# Computed maximum atomic spin moment, lattice parameter a and formation energy, crystals of space group P-42_1m

VASP was used with PBE+U to calculate the maximum atomic spin moment, lattice parameter a and formation energy of the 8 crystals of space group P-42_1m tabulated below. Unlike the other columns, the mean atomic mass comes straight from the composition and involves no calculation of the crystal.

| crystal | mean atomic mass (u) | max. spin moment of an atom (μB) | a (Å) | formation energy (eV/atom) |
|---|---|---|---|---|
| Ca2MnSi2O7 | 25.27 | 4.59 | 8.016 | −3.19 |
| Mg2CoSi2O7 | 22.98 | 2.72 | 7.614 | −2.75 |
| La2Zn2CrO7 | 47.71 | 1.98 | 8.038 | −2.71 |
| Sr2CoGe2O7 | 40.95 | 2.69 | 8.262 | −2.52 |
| Ca2Fe2GeO7 | 31.37 | 4.17 | 8.020 | −2.38 |
| Mg2CoGe2O7 | 30.40 | 2.70 | 7.819 | −2.14 |
| V2CoAg2O7 | 40.71 | 2.68 | 8.541 | −1.65 |
| LiFeNi2O4 | 30.52 | 2.98 | 7.284 | −1.32 |

Ca2MnSi2O7 has the largest maximum atomic spin moment of all entries, at 4.59 μB. At the other end is La2Zn2CrO7, with 1.98 μB. There is a broad tendency for a larger maximum atomic spin moment to go with a lower mean atomic mass. One counter-example is Ca2Fe2GeO7, whose maximum atomic spin moment of 4.17 μB is larger than the 2.72 μB of Mg2CoSi2O7. Even so, its mean atomic mass is higher, at 31.37 u compared with 22.98 u. Taking only the 4 crystals that contain cobalt, the mean maximum atomic spin moment comes to 2.70 μB. The other crystals give a mean of 3.43 μB. Mg2CoSi2O7 and V2CoAg2O7 have nearly the same maximum atomic spin moment (2.72 μB and 2.68 μB) but clearly different values of mean atomic mass (22.98 u and 40.71 u). Please bear in mind that some of these crystals exist only on paper, and calculations like these do not show which can be made.